### Point defects in crystals that contain silicon, calculated defect formation energy and maximum gap near the Fermi level

For 8 point defects in crystals that contain silicon, the defect formation energy and maximum gap near the Fermi level were calculated with PBE using VASP. The results are given below.

| crystal | crystal structure | defect | defect formation energy (eV) | max. gap near the Fermi level (eV) |
|---|---|---|---|---|
| LiSiNO | Pca2_1 | Li-on-Si antisite, cell of 32 atoms | 8.43 | 4.7 |
| Si3N4 | P31c | N-on-Si antisite (site 2 of 2), cell of 28 atoms | 7.10 | 1.3 |
| Mg2SiO4 | spinel | Mg-on-Si antisite, cell of 56 atoms | 6.18 | 4.8 |
| Sc2TiSiO7 | Cm | O vacancy (site 4 of 5), cell of 32 atoms | 5.99 | 2.8 |
| Si5Ge | I-4m2 | Ge interstitial, cell of 31 atoms | 3.72 | 0.5 |
| SiC | P6_3mc | Si-on-C antisite (site 1 of 2), +3.6% biaxial strain in the (0001) plane, cell of 32 atoms | 2.98 | 0.8 |
| SiGe3S8 | C2 | S vacancy (site 2 of 4), cell of 23 atoms | 1.77 | 1.5 |
| Si3Ge5 | Cm | Si-on-Ge antisite (site 7 of 10), cell of 32 atoms | 0.04 | 0.3 |

The Li-on-Si antisite in LiSiNO shows the highest defect formation energy, 8.43 eV, while the Si-on-Ge antisite in Si3Ge5 shows the lowest defect formation energy, 0.04 eV. As a rule, though with exceptions, the crystals with a larger maximum gap near the Fermi level also have a higher defect formation energy. The tendency does not hold for the O vacancy in Sc2TiSiO7 and the N-on-Si antisite in Si3N4. Although the O vacancy in Sc2TiSiO7 has the larger maximum gap near the Fermi level, 2.8 eV compared with 1.3 eV, its defect formation energy of 5.99 eV is lower than the 7.10 eV of the N-on-Si antisite in Si3N4. One more deviation occurs between the S vacancy in SiGe3S8 and the Ge interstitial in Si5Ge. Despite the larger maximum gap near the Fermi level of the S vacancy in SiGe3S8 (1.5 eV, compared with 0.5 eV for the Ge interstitial in Si5Ge), its defect formation energy is lower: 1.77 eV against 3.72 eV.